## Change in volume per atom and distance to the site's neighbours of point defects in crystals that contain tantalum

In this section we compare 9 point defects in crystals that contain tantalum. With r2SCAN+rVV10 in the unnamed plane-wave code, we calculate their change in volume per atom and distance to the site's neighbours, which the table lists.

```
crystal	crystal structure	defect	change in volume (%)	mean distance to neighbours (Å)
Ta	bcc	Cr-doped, cell of 32 atoms	-1.1	2.7500
Ta2Nb2C3	R3m	Mn-doped, cell of 28 atoms	-1.1	2.1069
TaW3Te4Se4	P3m1	Sb-doped, cell of 36 atoms	-0.4	2.7553
Ta2MoTe2Se4	P3m1	Sb-doped, cell of 36 atoms	-0.3	2.7700
TaMoSe4	P-6m2	I-doped, cell of 24 atoms	0.4	2.7560
TaSn2Se4S2	P3m1	Cl-doped, cell of 36 atoms	1.2	2.8023
Ta2VO6	P4_2/mnm	In-doped, cell of 36 atoms	1.5	2.1466
TaS2	P6_3/mmc	Te-doped, cell of 24 atoms	3.0	2.7990
K3TaO8	I-42m	Cs-doped, cell of 24 atoms	4.5	2.8654
```

Crystals with a larger change in volume per atom tend to have a larger distance to the site's neighbours as well. Compared with Sb-doped Ta2MoTe2Se4, In-doped Ta2VO6 goes against the trend. It has a larger change in volume per atom, 1.5 % instead of -0.3 %, and still its distance to the site's neighbours of 2.1466 Å is smaller than the 2.7700 Å of Sb-doped Ta2MoTe2Se4. The distance to the site's neighbours ranges from 2.1069 Å for Mn-doped Ta2Nb2C3 up to 2.8654 Å for Cs-doped K3TaO8.